Surface energy and mean nearest-neighbour distance for a set of films that contain ruthenium

Listed below are 9 films that contain ruthenium with their surface energy and mean nearest-neighbour distance. These are calculated values, obtained with SevenNet-0 in SevenNet.

| crystal | crystal structure | film | surface energy (J/m²) | mean nearest-neighbour distance (Å) |
|---|---|---|---|---|
| Co3Ru(0001) | P6_3/mmc | 4.0 Å | 1.783 | 2.4663 |
| CoRuSi2(110) | P4/mmm | 6.1 Å | 0.801 | 2.3821 |
| Al2CoRu(110) | Heusler | 4.2 Å | 2.149 | 2.4598 |
| Ru3Re(0001) | P6_3/mmc | 6.4 Å | 2.648 | 2.6065 |
| NiRuSiGe(001) | P2_1/m | 6.5 Å | 1.022 | 2.3627 |
| Ta5RuW4(110) | P4/mmm | 4.5 Å | 2.477 | 2.5969 |
| Fe2Ru(001) | Fmmm | 12.4 Å | 1.992 | 2.4273 |
| IrRu(11-20) | WC type | 5.4 Å | 2.749 | 2.4789 |
| RuMo(11-20) | WC type | 5.5 Å | 2.879 | 2.4696 |

Crystals with a larger mean nearest-neighbour distance tend, on the whole, to have a higher surface energy as well. For Ru3Re(0001) and RuMo(11-20) the tendency is reversed. The mean nearest-neighbour distance is 2.6065 Å for Ru3Re(0001) and 2.4696 Å for RuMo(11-20), while the surface energy is 2.648 J/m² and 2.879 J/m², so that the surface energy of Ru3Re(0001) is lower despite its larger mean nearest-neighbour distance. The highest surface energy belongs to RuMo(11-20) (2.879 J/m²), and the lowest surface energy to CoRuSi2(110) (0.801 J/m²). Averaged over the 3 crystals that contain cobalt, the surface energy is 1.578 J/m². For the remaining crystals it is 2.295 J/m². Although the mean nearest-neighbour distance of Co3Ru(0001) and that of RuMo(11-20) are almost equal, at 2.4663 Å and 2.4696 Å, their surface energy differs clearly: 1.783 J/m² against 2.879 J/m².